Computed minimum direct gaps of crystals of four elements

Below are 9 crystals of four elements. Their minimum direct gaps come from calculations with revTPSS, run in VASP 6.6.1. A different method, PBE, was used to relax the structures first. Keep in mind that the mean atomic mass is fixed by the formula. It is not an outcome of the calculations.

\begin{tabular}{lrrr}
\hline
crystal & structure & minimum direct gap (eV) & mean atomic mass (u) \\
\hline
BaCaTi2O6 & P4mm & 2.5 & 37 \\
CsBa2AsCl2 & P-6m2 & 1.3 & 92 \\
CsY2AsC & P4mm & 0.5 & 80 \\
LuVN2F2 & P-4m2 & 0.6 & 49 \\
Zr2HfGeO8 & P-42m & 3.9 & 47 \\
Sr2TiSnO6 & P4/mmm & 2.4 & 44 \\
BaTi2SnO6 & P4mm & 2.1 & 45 \\
SrTi2PbO6 & P4/mmm & 2.1 & 49 \\
ZnPb3Se3S & R3m & 1.6 & 119 \\
\hline
\end{tabular}

- The mean atomic mass and the minimum direct gap tend to move in opposite directions. A crystal with a higher mean atomic mass usually has a smaller minimum direct gap.
- Zr2HfGeO8 and Sr2TiSnO6 go against this tendency. Zr2HfGeO8 has the higher mean atomic mass of the two (47 u and 44 u), but its minimum direct gap of 3.9 eV is larger than that of Sr2TiSnO6, which is 2.4 eV.
- The same kind of exception appears for ZnPb3Se3S and CsY2AsC. Although ZnPb3Se3S has the higher mean atomic mass of the two (119 u against 80 u), its minimum direct gap of 1.6 eV is larger than that of CsY2AsC, which is 0.5 eV.
- Of the crystals in the table, 5 contain oxygen. These have a mean minimum direct gap of 2.6 eV. The other crystals have a mean of 1.0 eV.
- Zr2HfGeO8 has the largest minimum direct gap in the table, 3.9 eV. At the other end, CsY2AsC has the smallest minimum direct gap, 0.5 eV.